A computational survey of birefringence, volume per atom and elastic constant C11 in crystals of three elements

The table below summarises the birefringence, volume per atom and elastic constant C11 of 17 crystals of three elements. All values were obtained from PBE calculations performed in VASP. PBE is known to overestimate volumes slightly, which results in densities marginally below experimental values.

| crystal | birefringence, extraordinary less ordinary index | volume per atom (Å³) | C11 (GPa) |
|---|---|---|---|
| ZrSiO4 (P-42_1m) | 0.11 | 10.445 | 280 |
| CdSnF4 (R-3m) | 0.03 | 15.335 | 99 |
| BaBe3O4 (P-62c) | 0.02 | 11.101 | 264 |
| GaPO4 (I-4) | 0.01 | 15.604 | 59 |
| BPO4 (I-4) | 0.01 | 11.023 | 148 |
| Ba4Se3S (Pm-3m) | 0.00 | 35.990 | 82 |
| Mg4Se3S (Pm-3m) | 0.00 | 20.102 | 120 |
| Ba4TeSe3 (Pm-3m) | 0.00 | 38.820 | 76 |
| SnPbO3 (cubic perovskite) | 0.00 | 14.050 | 260 |
| TiCoSb (half-Heusler) | 0.00 | 17.025 | 259 |
| CsLi3O2 (P-3m1) | -0.01 | 22.427 | 15 |
| Yb2SO (P4/mmm) | -0.03 | 18.455 | 154 |
| MgHfO3 (R3m) | -0.04 | 14.133 | 212 |
| LuYO3 (P3m1) | -0.04 | 13.223 | 251 |
| ScGaN2 (R-3m) | -0.06 | 10.651 | 396 |
| KLuS2 (R-3m) | -0.29 | 25.172 | 97 |
| LiNbO3 (R-3) | -0.42 | 11.444 | 207 |

Across the table, the elastic constant C11 spans from 15 GPa in CsLi3O2 up to 396 GPa in ScGaN2. On the whole, the data show an inverse tendency, with a smaller volume per atom mostly found alongside a higher elastic constant C11. Comparing TiCoSb with BPO4 illustrates a departure from the trend. With an elastic constant C11 of 259 GPa against 148 GPa, TiCoSb might be expected to follow the pattern, yet its volume per atom of 17.025 Å³ is larger than the 11.023 Å³ found for BPO4.